Each row of the table is one of 13 antimony-doped crystals. The columns give the change in volume per atom and distance to the site's neighbours. All entries were obtained with rVV10 in the unnamed code.

```
crystal,crystal structure,defect,change in volume (%),mean distance to neighbours (Å)
MoS2,P6_3/mmc,"Sb-doped, cell of 24 atoms",4.13,2.573
PtSnS4,P-3m1,"Sb-doped, cell of 24 atoms",2.51,2.645
In2SeS,R3m,"Sb-doped, cell of 32 atoms",2.42,2.791
WSe2,P6_3/mmc,"Sb-doped, cell of 24 atoms",1.54,2.798
TiS2,CdI2 type,"Sb-doped, cell of 27 atoms",1.11,2.900
PtS2,CdI2 type,"Sb-doped, cell of 27 atoms",0.97,2.682
TaSe2,R3m,"Sb-doped, cell of 24 atoms",0.93,2.855
Ge3Bi2Te6,Cm,"Sb-doped, cell of 33 atoms",0.72,3.008
MoTeSe,P-6m2,"Sb-doped, cell of 24 atoms",-0.23,2.810
W4Te7Se,Cm,"Sb-doped, cell of 24 atoms",-0.34,2.806
Bi4Te3Se3,Cm,"Sb-doped, cell of 30 atoms",-0.44,3.088
Mo4Te3Se4S,Pm,"Sb-doped, cell of 24 atoms",-0.61,2.826
BiTeF,P6_3mc,"Sb-doped, cell of 24 atoms",-1.52,3.014
```

The change in volume per atom ranges from −1.52 % for Sb-doped BiTeF to 4.13 % for Sb-doped MoS2. In most pairs of crystals, the one with the larger change in volume per atom has the smaller distance to the site's neighbours. An exception appears with Sb-doped TiS2 and Sb-doped W4Te7Se. With 1.11 %, Sb-doped TiS2 has the larger change in volume per atom, while Sb-doped W4Te7Se has −0.34 %. The distance to the site's neighbours of Sb-doped TiS2, 2.900 Å, is larger than the 2.806 Å of Sb-doped W4Te7Se. A further counterexample is Sb-doped Ge3Bi2Te6 compared with Sb-doped Mo4Te3Se4S. The change in volume per atom of Sb-doped Ge3Bi2Te6 is 0.72 %. The change in volume per atom of Sb-doped Mo4Te3Se4S is −0.61 %. Even so, the distance to the site's neighbours of Sb-doped Ge3Bi2Te6 is larger: 3.008 Å for Sb-doped Ge3Bi2Te6 against 2.826 Å for Sb-doped Mo4Te3Se4S. The 6 crystals that contain tellurium have a mean change in volume per atom of −0.40 %. The others have a mean of 1.94 %.